## Table of computed volume per atom and minimum optical phonon frequency for crystals that contain gallium

Calculations with CHGNet 0.3.0 in the chgnet package provided the volume per atom and minimum optical phonon frequency of the 12 crystals that contain gallium collected in the following table. The mean atomic mass follows from the formula of each compound and is included for reference, not as a calculated result.

\begin{tabular}{lrrr}
\hline
crystal & volume per atom (Å³) & min. optical phonon at Γ (cm⁻¹) & mean atomic mass (u) \\
\hline
GaCuW2O8 (P2) & 11.289 & 87.6 & 52.41 \\
ScZnGaO4 (R3m) & 11.678 & 88.2 & 34.87 \\
MgGaInO4 (R3m) & 12.137 & 88.5 & 38.98 \\
La2GaFeO6 (R-3) & 12.335 & -27.8 & 49.94 \\
ScGaN2 (R3m) & 13.208 & 100.2 & 35.67 \\
AlGa2P3 (P3m1) & 20.860 & 55.8 & 43.23 \\
CaGa2P2 (P6\_3/mmc) & 21.202 & 37.0 & 48.29 \\
AgGaS2 (I-42d) & 22.047 & 34.9 & 60.43 \\
Ga3SbAs2 (I-4m2) & 25.691 & 44.0 & 80.13 \\
Ga2InAs3 (I-4m2) & 25.761 & 40.2 & 79.84 \\
Ga4BiAs3 (Pmm2) & 25.863 & 31.0 & 89.08 \\
GaInSbAs (P3m1) & 29.823 & 23.1 & 95.31 \\
\hline
\end{tabular}

As a rule, though with some deviations, the crystals whose mean atomic mass is higher are those whose minimum optical phonon frequency is lower. Ga3SbAs2 and La2GaFeO6 do not follow the tendency. The mean atomic mass is 80.13 u for Ga3SbAs2 and 49.94 u for La2GaFeO6, so higher for Ga3SbAs2, while the minimum optical phonon frequency of Ga3SbAs2 (44.0 cm⁻¹) is higher than that of La2GaFeO6 (-27.8 cm⁻¹). The values of the minimum optical phonon frequency span the interval between -27.8 cm⁻¹, found for La2GaFeO6, and 100.2 cm⁻¹, found for ScGaN2. The phonon frequencies are tabulated with imaginary values shown as negative. An imaginary frequency signifies that this form of the structure is not stable.